## Calculated minimum direct gap and volume per atom for crystals that contain indium

For 13 crystals that contain indium we computed the minimum direct gap and volume per atom with vdW-DF-C09 in SIESTA, and the results are collected in the table.

```
crystal    structure  minimum direct gap (eV)  volume per atom (Å³)
LuScIn2N4       P2/m                     1.86                12.534
AlIn3As4       P-43m                     0.17                27.302
InBiTeSe2        R3m                     0.52                28.945
YScIn2N4        P2/m                     1.97                12.820
In2O3          P-3m1                     0.56                12.533
ZnIn2O4       spinel                     1.21                12.932
In2O3         P3_121                     0.33                12.515
InSb3S6          R3m                     0.31                23.348
In2CdO4       spinel                     0.95                14.135
InAlN2          P3m1                     0.93                13.159
MgIn2SiO6      P-6m2                     0.43                11.653
Ga2InP3           R3                     0.83                22.412
InPS4           I222                     1.75                24.311
```

Taken side by side, the minimum direct gap and the volume per atom of these crystals scatter without a clear pattern. For the 3 crystals that contain nitrogen, the minimum direct gap averages 1.59 eV, compared with 0.71 eV for all the others.